The table below lists the band gaps of 8 crystals of space group P-43m, as calculated with LDA in Elk 10.4.9. Before the calculations, the structures were relaxed with PBEsol. The mean atomic mass is not a result of the calculations but follows directly from the chemical formula. Not every crystal considered here is necessarily one that can be made, because calculations of this kind do not show this, and some exist only on paper.

| crystal | band gap (eV) | mean atomic mass (u) |
|---|---|---|
| Na3CaYS4 | 2.85 | 36.2 |
| Al4As3P | 1.25 | 45.5 |
| Na3CaYSe4 | 2.34 | 57.1 |
| Si5Sn3 | 0.39 | 62.1 |
| Li3NbTe4 | 1.41 | 78.0 |
| Na3CaYTe4 | 2.16 | 78.7 |
| AlIn3Sb4 | 0.00 | 107.3 |
| TaAu3S4 | 0.31 | 112.5 |

At the upper end of the range of band gaps stands Na3CaYS4 with 2.85 eV, and at the lower end AlIn3Sb4 with 0.00 eV. As a rule, those crystals whose band gap is larger have a mean atomic mass that is lower. Not every crystal fits. Na3CaYTe4 has a larger band gap than Al4As3P (2.16 eV against 1.25 eV), but a higher mean atomic mass (78.7 u against 45.5 u). For the 3 crystals that contain calcium, the band gap averages 2.45 eV. The other crystals have a mean value of 0.67 eV. Descending one group of the periodic table, as in Na3CaYS4 2.85 eV, Na3CaYSe4 2.34 eV, Na3CaYTe4 2.16 eV, the band gap falls steadily.